We ran TASK calculations in VASP 6.6.1 on 16 crystals that contain cadmium, and the table shows the resulting band gaps. These calculations start from structures that had already been relaxed with HSE06. The mean atomic mass in the table was not calculated but simply worked out from each formula.

```
crystal          structure  mean atomic mass (u)  band gap (eV)
Cd4HgTe4Se             R3m                123.96          0.928
Cd3Hg2SeS4           I-4m2                 94.56          1.155
Cd4HgTe4Se            Imm2                123.96          1.167
ZnCd4Te4Se             R3m                110.44          1.647
MgCd4Te4Se             R3m                106.33          1.812
Cd6SeS5              P-62m                 76.14          1.886
CdTe           zinc blende                120.00          1.904
Cd2SnO4               Pbam                 58.22          2.001
CdSe              wurtzite                 95.69          2.038
CdGeN2              Pna2_1                 53.26          2.097
CdP2                Pna2_1                 58.12          2.173
Al3GaCd4As4S4          R3m                 64.26          2.351
AlCdAsSe               R3m                 73.32          2.553
CdS            zinc blende                 72.23          2.604
CdS               wurtzite                 72.23          2.713
Mg2CdSe3                Cc                 66.32          3.703
```

Of all the crystals in the table, Mg2CdSe3 has the largest band gap at 3.703 eV, while Cd4HgTe4Se (R3m) has the smallest at 0.928 eV. Sorting the table by mean atomic mass shows the band gap mostly falling, so crystals with a higher mean atomic mass usually have a smaller band gap. The tendency does not hold for AlCdAsSe and Cd2SnO4. Although the mean atomic mass of AlCdAsSe is higher (73.32 u against 58.22 u), its band gap is larger than that of Cd2SnO4 (2.553 eV against 2.001 eV). Splitting the table helps here: the 3 crystals that contain mercury reach a mean band gap of 1.083 eV, and the remaining ones 2.268 eV.